Below are the longitudinal speed of sound, bulk modulus, Debye temperature and density of 8 crystals that contain tin. All values come from calculations with PBEsol in VASP 6.6.1.

| crystal | structure | longitudinal speed of sound (km/s) | bulk modulus (GPa) | elastic Debye temperature (K) | density (g/cm³) |
|---|---|---|---|---|---|
| Si3SnC2 | P321 | 7.74 | 136.96 | 623 | 4.338 |
| NaSnAs | P6_3mc | 3.45 | 29.40 | 219 | 4.444 |
| CsKSnCl6 | F-43m | 2.58 | 12.42 | 154 | 3.188 |
| LiAlSn | half-Heusler | 4.84 | 47.68 | 343 | 3.902 |
| Si3Ge2SnN8 | Pm | 7.52 | 155.10 | 597 | 4.586 |
| CeSnO4 | R-3m | 6.19 | 194.57 | 433 | 7.354 |
| BeAg2SnSe4 | I-42m | 3.81 | 59.29 | 208 | 5.745 |
| HfSi2SnO8 | Cmmm | 8.00 | 248.89 | 686 | 6.641 |

Crystals with a higher bulk modulus mostly have a higher density as well. An exception is Si3SnC2 against NaSnAs: Si3SnC2 has the higher bulk modulus of the two (136.96 GPa against 29.40 GPa), yet its density of 4.338 g/cm³ is lower than that of NaSnAs (4.444 g/cm³).